### On the density, electronic permittivity and band gap of crystals that contain iodine

Calculations with PBE+D3(BJ) in VASP 6.6.1 were made for 16 crystals that contain iodine, and the density, electronic permittivity and band gap obtained from them are listed below.

| crystal | density (g/cm³) | electronic relative permittivity | band gap (eV) |
|---|---|---|---|
| LuIO (P4/nmm) | 8.0 | 4.995 | 3.241 |
| BiSI (Pnma) | 6.8 | 10.386 | 1.734 |
| Sb2IBrO2 (P4mm) | 6.3 | 8.266 | 1.235 |
| BiI3 (C2/m) | 5.7 | 6.532 | 2.297 |
| Sn3PbI8 (P-3m1) | 5.4 | 6.837 | 1.776 |
| Cd2I3Cl (R-3m) | 5.3 | 4.762 | 1.900 |
| BaI2 (Pnma) | 5.3 | 4.464 | 3.288 |
| SbI3 (R-3) | 5.2 | 7.581 | 1.997 |
| AlIO (Pmmn) | 4.9 | 4.634 | 2.164 |
| YI3 (R-3) | 4.7 | 4.579 | 2.622 |
| YI3 (P-31m) | 4.7 | 4.569 | 2.584 |
| LaI3 (R-3) | 4.7 | 4.249 | 2.807 |
| LiI (rock salt) | 4.4 | 4.332 | 4.360 |
| Mg4I3Br5 (Cm) | 4.1 | 3.748 | 3.661 |
| NaI (Cmmm) | 3.8 | 3.583 | 2.476 |
| NaI (I4_1/amd) | 3.6 | 3.390 | 2.642 |

In most cases, a crystal with a higher density than another also had a higher electronic permittivity. An exception was found in LuIO and SbI3. Although the density was higher for LuIO (8.0 g/cm³) than for SbI3 (5.2 g/cm³), the electronic permittivity of LuIO was lower: 4.995 against 7.581.